Formation energy, minimum optical phonon frequency, Poisson's ratio and transverse speed of sound across crystals of space group Pmm2

This table brings together 14 crystals of space group Pmm2 and reports their formation energy, minimum optical phonon frequency, Poisson's ratio and transverse speed of sound, which we compute with PET-OMAD-S in UPET 0.3.1.

| crystal | formation energy (eV/atom) | min. optical phonon at Γ (cm⁻¹) | Poisson's ratio | transverse speed of sound (km/s) |
|---|---|---|---|---|
| Ti3MoSi2Ge2 | −0.4619 | 105 | 0.307 | 3.22 |
| Al4SbAs2P | −0.3669 | 65 | 0.276 | 3.09 |
| Ti3NbSi8 | −0.6412 | 106 | 0.219 | 4.59 |
| VWSi2 | −0.2497 | 144 | 0.364 | 2.61 |
| Ta5NbN6 | −1.3573 | 116 | 0.237 | 3.76 |
| GePb6C5 | 1.3375 | 41 | 0.272 | 2.11 |
| TaNbN2 | −1.3612 | 191 | 0.235 | 4.09 |
| Ta5MoN6 | −1.2319 | 117 | 0.246 | 3.71 |
| Si3Ge4Pb | 0.1187 | 45 | 0.284 | 2.51 |
| Ta3VW2N6 | −1.0492 | 112 | 0.255 | 3.71 |
| Si2Ge3Sn3 | 0.0930 | 39 | 0.294 | 2.31 |
| Ti2NbMoSi4 | −0.4870 | 127 | 0.315 | 3.48 |
| YHf2Nb | 0.2134 | 22 | 0.427 | 1.15 |
| In3BAs2P2 | −0.0112 | 48 | 0.291 | 2.53 |

A higher formation energy usually goes with a lower transverse speed of sound, although the trend is not strict. One exception involves Ti3NbSi8 and Ta5NbN6. Although Ti3NbSi8 has the higher formation energy, with −0.6412 eV/atom against −1.3573 eV/atom, its transverse speed of sound of 4.59 km/s is higher than that of Ta5NbN6, 3.76 km/s. At the top of the range in formation energy stands GePb6C5 with 1.3375 eV/atom. At the bottom stands TaNbN2 with −1.3612 eV/atom.